## Calculated electron affinity, surface energy, ionisation energy and minimum direct gap of films that contain molybdenum

This entry gives the calculated electron affinity, surface energy, ionisation energy and minimum direct gap for 10 films that contain molybdenum, obtained with PBE in GPAW.

```
crystal	crystal structure	film	electron affinity (eV)	surface energy (J/m²)	ionisation energy (eV)	minimum direct gap (eV)
MoSBr(001)	F-43m	5.0 Å	4.559	0.3	4.803	0.24
CdMoSnO6(11-20)	P312	10.7 Å	5.493	0.7	7.395	1.90
SrMoGeO6(11-20)	P312	7.7 Å	5.715	0.7	7.136	1.44
TlMo3Te3(0001)	P6_3/m	9.2 Å	4.279	0.7	4.452	0.17
Sr2RuMoO6(100)	I4/m	11.2 Å	3.832	1.1	4.024	0.22
KAlMo2O8(10-10)	P-3m1	9.7 Å	5.744	1.9	6.332	0.73
Ba2ZnMoO6(110)	Fm-3m	5.8 Å	3.199	0.7	5.260	2.23
SrMoO4(001)	I4_1/a	6.1 Å	3.343	0.4	7.085	3.74
ReMoTe2S2(110)	Imm2	10.2 Å	4.424	0.4	4.628	0.33
InMo3Te3(0001)	P6_3/m	9.2 Å	4.314	0.8	4.486	0.17
```

A similar ionisation energy does not mean a similar minimum direct gap: SrMoGeO6(11-20) has 7.136 eV and 1.44 eV, SrMoO4(001) has 7.085 eV and 3.74 eV. In most pairs of crystals, the one with the higher ionisation energy also has the larger minimum direct gap.

Compared with SrMoO4(001), CdMoSnO6(11-20) has a higher ionisation energy (7.395 eV against 7.085 eV) and still a minimum direct gap that is smaller (1.90 eV against 3.74 eV). Likewise, SrMoGeO6(11-20) has a higher ionisation energy than Ba2ZnMoO6(110) (7.136 eV against 5.260 eV) and still a smaller minimum direct gap (1.44 eV against 2.23 eV). A mean minimum direct gap of 1.71 eV holds for the 6 crystals that contain oxygen, against 0.23 eV for the rest.